**Crystals of space group Pm-3m that contain phosphorus: density, formation energy, lattice parameter a and bulk modulus**

Below are PBEsol results for 18 crystals of space group Pm-3m that contain phosphorus. The calculations were run in VASP 6.6.1 and give the density, formation energy, lattice parameter a and bulk modulus of each crystal.

| crystal | density (g/cm³) | formation energy (eV/atom) | a (Å) | bulk modulus (GPa) |
|---|---|---|---|---|
| Mg3PH3 | 1.6 | −0.1404 | 4.7874 | 54 |
| Lu3InP | 8.7 | −0.6658 | 5.0337 | 72 |
| Al4AsP3 | 3.5 | −0.3198 | 5.0902 | 104 |
| Mg3PCl3 | 2.5 | −1.4287 | 5.1876 | 57 |
| Al4As3P | 4.3 | −0.2528 | 5.2004 | 93 |
| Y3AlP4 | 4.1 | −1.2038 | 5.5192 | 88 |
| Y3GaP4 | 4.5 | −1.1280 | 5.5440 | 86 |
| Lu4As3P | 9.2 | −1.5271 | 5.5761 | 92 |
| Sn4As3P | 6.7 | −0.0966 | 5.6673 | 76 |
| Sc4Sb3P | 5.2 | −1.0303 | 5.6880 | 77 |
| Y4As3P | 5.4 | −1.6035 | 5.7143 | 85 |
| La3ScP4 | 4.9 | −1.4341 | 5.8346 | 80 |
| La4PS3 | 5.7 | −2.1069 | 5.8464 | 88 |
| Lu4Sb3P | 9.0 | −1.1077 | 5.8806 | 75 |
| La4P3S | 5.4 | −1.7787 | 5.9330 | 83 |
| Y4Sb3P | 5.8 | −1.2397 | 6.0053 | 70 |
| La4As3P | 6.0 | −1.5404 | 6.0773 | 73 |
| La4PTe3 | 6.5 | −1.5503 | 6.2956 | 66 |

Of all crystals listed, La4PTe3 has the largest lattice parameter a (6.2956 Å). Mg3PH3 has the smallest lattice parameter a (4.7874 Å). Crystals with a larger lattice parameter a tend to have a lower formation energy. The trend is not strict. An example against the trend is Lu4Sb3P. Its lattice parameter a of 5.8806 Å exceeds the 5.5761 Å of Lu4As3P. Its formation energy of −1.1077 eV/atom is nonetheless higher than that of Lu4As3P, which is −1.5271 eV/atom. Another exception is found for Sn4As3P and Mg3PCl3. The lattice parameter a of Sn4As3P is larger, at 5.6673 Å compared with 5.1876 Å for Mg3PCl3. Yet the formation energy of Sn4As3P is higher, at −0.0966 eV/atom compared with −1.4287 eV/atom. Sn4As3P and Sc4Sb3P are almost equal in lattice parameter a. They are far apart in formation energy: −0.0966 eV/atom against −1.0303 eV/atom. Their values of lattice parameter a are 5.6673 Å and 5.6880 Å. Splitting the table helps here. The 5 crystals that contain lanthanum average 5.9974 Å in lattice parameter a, and the rest average 5.4534 Å.